Table of maximum atomic spin moments: crystals of three elements

The table below lists the maximum atomic spin moments of 14 crystals of three elements, which I calculated with optB88-vdW in VASP. Structure relaxation was done earlier, with PBEsol. Unlike the other columns, the mean atomic mass follows directly from the formula.

| crystal | max. spin moment of an atom (μB) | mean atomic mass (u) |
|---|---|---|
| Cs4Cr2S5 (Cm) | 2.750 | 72 |
| NiMo6Se8 (R-3) | 0.008 | 84 |
| LiCrS2 (C2/m) | 2.652 | 31 |
| Cs4V2S5 (Cm) | 1.701 | 72 |
| Fe2GeC4 (spinel) | 1.413 | 33 |
| LiVS2 (C2/m) | 1.123 | 31 |
| VWO5 (Amm2) | 0.718 | 45 |
| TiVO4 (P2_12_12_1) | 0.964 | 27 |
| Co2PtRh (P3m1) | 1.882 | 104 |
| CrGe2Se3 (Immm) | 3.565 | 72 |
| FeCoNi (P3m1) | 2.270 | 58 |
| SrVSb2 (I4/mmm) | 0.448 | 96 |
| FeMo6Se8 (R-3) | 2.995 | 84 |
| GeFe2O4 (spinel) | 3.552 | 35 |

I get the largest maximum atomic spin moment for CrGe2Se3, at 3.565 μB, and the smallest maximum atomic spin moment for NiMo6Se8, at 0.008 μB. The mean atomic mass and the maximum atomic spin moment do not appear to be related in any clear way here. Mean maximum atomic spin moment: 2.989 μB for the 3 crystals that contain chromium, 1.552 μB for the others.